**Density of states near the Fermi level, lattice parameter c, mean nearest-neighbour distance and lattice parameter b for a set of crystals of space group F222 that contain germanium**

This table contains 12 crystals of space group F222 that contain germanium together with their density of states near the Fermi level, lattice parameter c, mean nearest-neighbour distance and lattice parameter b, each calculated with PBEsol as implemented in GPAW. These results do not show that every listed crystal can be prepared. Some of the structures are hypothetical.

| crystal | DOS within 0.2 eV of the Fermi level (states/eV per atom) | c (Å) | mean nearest-neighbour distance (Å) | b (Å) |
|---|---|---|---|---|
| LaVGe4 | 0.662 | 9.4556 | 2.762 | 8.91 |
| ScNbGe4 | 0.345 | 8.9557 | 2.670 | 8.72 |
| LuVGe4 | 0.441 | 8.9771 | 2.673 | 8.71 |
| ScTaGe4 | 0.346 | 8.9439 | 2.667 | 8.70 |
| HfSiGe | 0.316 | 8.9909 | 2.667 | 8.67 |
| ScVGe4 | 0.426 | 8.8272 | 2.636 | 8.58 |
| TiNbGe4 | 0.331 | 8.8030 | 2.622 | 8.58 |
| ZrTiSi2Ge2 | 0.351 | 8.8582 | 2.633 | 8.57 |
| TiTaSi2Ge2 | 0.281 | 8.6693 | 2.572 | 8.43 |
| TiNbSi2Ge2 | 0.276 | 8.6792 | 2.575 | 8.43 |
| TiSiGe | 0.364 | 8.6288 | 2.573 | 8.37 |
| VSiGe | 0.608 | 8.5093 | 2.510 | 8.16 |

The largest lattice parameter b in the table is found for LaVGe4, with 8.91 Å. The smallest lattice parameter b is that of VSiGe, with 8.16 Å. The lattice parameter b tends to increase with the mean nearest-neighbour distance: crystals whose mean nearest-neighbour distance is larger mostly have a larger lattice parameter b.

An exception is LuVGe4: its mean nearest-neighbour distance is larger than that of ScNbGe4 (2.673 Å against 2.670 Å), yet its lattice parameter b is smaller (8.71 Å against 8.72 Å). Descending the group in the series ScVGe4 8.58 Å, ScNbGe4 8.72 Å, ScTaGe4 8.70 Å does not change the lattice parameter b in a consistent direction.